Table of band gap and surface energy for films with (010) faces that contain phosphorus

The table covers 14 films with (010) faces that contain phosphorus. Its columns give the band gap and surface energy. Every value comes from a calculation with PBEsol in GPAW.

```
crystal           crystal structure    film  band gap (eV)  surface energy (J/m²)
TaNb2P3(010)                     Cc  21.1 Å          0.000                    2.6
TaNbP2(010)                    Imm2  10.0 Å          0.000                    3.0
AlB2AsP2(010)                  Imm2   5.2 Å          0.000                    1.2
Nb2AsP(010)                    Imm2   5.1 Å          0.000                    2.8
AlBPN(010)                       Cm   4.6 Å          0.000                    1.1
Ru2AsP(010)                  Pmn2_1  16.9 Å          0.000                    2.1
Co2W2BP(010)                 Pmn2_1  17.5 Å          0.000                    3.0
MoP4(010)                      C2/c  11.1 Å          0.000                    2.2
Al6As5P(010)                     Cm   6.0 Å          0.290                    0.9
In3As2P(010)                   Imm2   6.4 Å          0.455                    0.6
Sr3P4(010)                     Fdd2  12.9 Å          0.914                    0.6
Al4As3P(010)                     Cm   9.9 Å          1.544                    0.8
Al2In3As2P3(010)                 Cm   4.1 Å          1.778                    0.6
AlInP2(010)                      Cm   4.0 Å          2.061                    0.7
```

Averaged over the 3 crystals that contain niobium, the surface energy is 2.8 J/m². Averaged over the others, it is 1.3 J/m². In most pairs of crystals, the one with the larger band gap has the lower surface energy. Al4As3P(010) is an exception. Its band gap is larger than that of In3As2P(010), 1.544 eV against 0.455 eV. Yet its surface energy is higher, 0.8 J/m² against 0.6 J/m².